Table of electron affinity and ionisation energy for films with (100) faces

The following data cover 8 films with (100) faces. For each, the table gives the electron affinity and ionisation energy, calculated with revPBE in VASP 6.6.1. All structures were first relaxed with PBEsol. Only then were the listed properties calculated, with a different method.

| crystal | crystal structure | film | electron affinity (eV) | ionisation energy (eV) |
|---|---|---|---|---|
| NaCuSe(100) | P4/nmm | 8.1 Å | 2.897 | 3.2 |
| Cs2LiVS4(100) | Fddd | 5.8 Å | 3.440 | 3.5 |
| SiGe(100) | Iba2 | 6.8 Å, H-capped | 3.596 | 4.2 |
| YAlO3(100) | Pnma | 5.3 Å | 2.286 | 5.6 |
| Cs3H3Br2F4(100) | – | 9 Å, Br at the surface | 1.883 | 6.2 |
| CaLi2SiO4(100) | I-42m | 12.6 Å | 2.647 | 6.7 |
| CsHF2(100) | – | 9 Å, F at the surface | 0.967 | 7.3 |
| TiO2(100) | Pbcn | 9.1 Å | 5.157 | 7.6 |

For these crystals the electron affinity and the ionisation energy appear unrelated, at least in any way that is clear from the table. For the 3 crystals that contain caesium, the mean electron affinity comes to 2.097 eV. The remaining crystals give a mean of 3.317 eV. The electron affinity ranges from 0.967 eV for CsHF2(100) to 5.157 eV for TiO2(100).